Using PBEsol+D3 in Quantum ESPRESSO, we calculated the volume per atom and density of 10 crystals of two elements, and the results are listed below. For mean atomic mass, the formula is all that is needed, so this column is not a calculated property.

```
crystal   structure  mean atomic mass (u)  volume per atom (Å³)  density (g/cm³)
TaRu         P4/mmm                141.01                  15.2            15.36
CuPt           R-3m                129.31                  13.0            16.52
SiTe2     CdI2 type                 94.43                  26.2             5.99
MoGe2        I4/mmm                 80.40                  14.6             9.18
TiPd         P4/mmm                 77.14                  14.7             8.73
SnO          P4/nmm                 67.35                  16.7             6.70
MnNi3    Cu3Au type                 57.75                  10.5             9.17
MoS2            R3m                 53.36                  16.9             5.25
FeO       rock salt                 35.92                   9.5             6.27
MgS       rock salt                 28.18                  17.2             2.73
```

The table spans density values from 2.73 g/cm³ for MgS up to 16.52 g/cm³ for CuPt. On the whole, density and mean atomic mass go together here: where the density is higher, the mean atomic mass is usually higher too. Exceptions exist. Take MnNi3: its density, 9.17 g/cm³, is higher than that of SiTe2, 5.99 g/cm³. Yet its mean atomic mass, 57.75 u, is lower than that of SiTe2, 94.43 u. SiTe2 has the heavier atoms, yet it is less dense than MnNi3. Its atoms take up more room, 26.2 Å³ per atom compared with 10.5 Å³, and that fully accounts for the result, because density is mean atomic mass over volume per atom.